# Computed ionisation energy and electron affinity for films with (110) faces that contain nitrogen

For 7 films with (110) faces that contain nitrogen, we calculated the ionisation energy and electron affinity with LDA, using GPAW 26.7.0. The results are collected in the table below. The crystal structures had been relaxed with PBE before these calculations.

\begin{tabular}{lrrrr}
\hline
crystal & crystal structure & film & ionisation energy (eV) & electron affinity (eV) \\
\hline
Al2B5N7(110) & – & 9 Å, Al at the surface & 3.10 & 2.863 \\
YScInN3(110) & – & 10 Å, Y at the surface & 4.08 & 3.388 \\
YScN2(110) & P4/mmm & 11.8 Å & 3.56 & 3.522 \\
AlN(110) & zinc blende & 6.2 Å & 6.02 & 3.562 \\
YSc2InN4(110) & – & 10 Å, In at the surface & 4.64 & 4.270 \\
YSc2AlN4(110) & – & 10 Å, Al at the surface & 4.97 & 4.644 \\
BN(110) & – & 9 Å, B at the surface & 6.82 & 4.674 \\
\hline
\end{tabular}

Among these crystals, BN(110) has the largest electron affinity, 4.674 eV, and Al2B5N7(110) the smallest, 2.863 eV. As a rule, though not without exceptions, the crystals with the larger electron affinities also show the higher ionisation energies. An example that departs from the trend is YScN2(110). Its electron affinity of 3.522 eV lies above the 3.388 eV of YScInN3(110), yet its ionisation energy is lower: 3.56 eV against 4.08 eV. The electron affinity hardly distinguishes YScN2(110) from AlN(110), with 3.522 eV and 3.562 eV. Their ionisation energies, however, are 3.56 eV and 6.02 eV.